**Maximum zone-centre phonon frequency without LO shift and net spin moment per atom of crystals that contain oxygen**

Calculated values only: maximum zone-centre phonon frequency without LO shift and net spin moment per atom of 6 crystals that contain oxygen, obtained with the unnamed code at the PBEsol level. The column for mean atomic mass is taken from the formula of each crystal.

| crystal | mean atomic mass (u) | max. phonon at Γ, no LO shift (cm⁻¹) | net moment per atom (μB) |
|---|---|---|---|
| LaCrPO (P4/nmm) | 59.5 | 453.04 | 0.5 |
| Gd2O3 (P-3m1) | 72.5 | 469.95 | 2.8 |
| Sr2MnO3 (Immm) | 46.4 | 538.33 | 0.5 |
| CoSnO3 (R-3) | 45.1 | 572.21 | 0.6 |
| CuSnO3 (R32) | 46.1 | 619.29 | 0.2 |
| Ca2Ti2MnO8 (C2/m) | 27.6 | 674.10 | 0.2 |

Sorting by mean atomic mass puts the crystals roughly, but not strictly, in order of falling maximum zone-centre phonon frequency without LO shift. Not every pair fits. Gd2O3 has 72.5 u for the mean atomic mass and LaCrPO has 59.5 u, but the maximum zone-centre phonon frequency without LO shift of Gd2O3 (469.95 cm⁻¹) is higher than that of LaCrPO (453.04 cm⁻¹). The maximum zone-centre phonon frequency without LO shift ranges from 453.04 cm⁻¹ for LaCrPO to 674.10 cm⁻¹ for Ca2Ti2MnO8.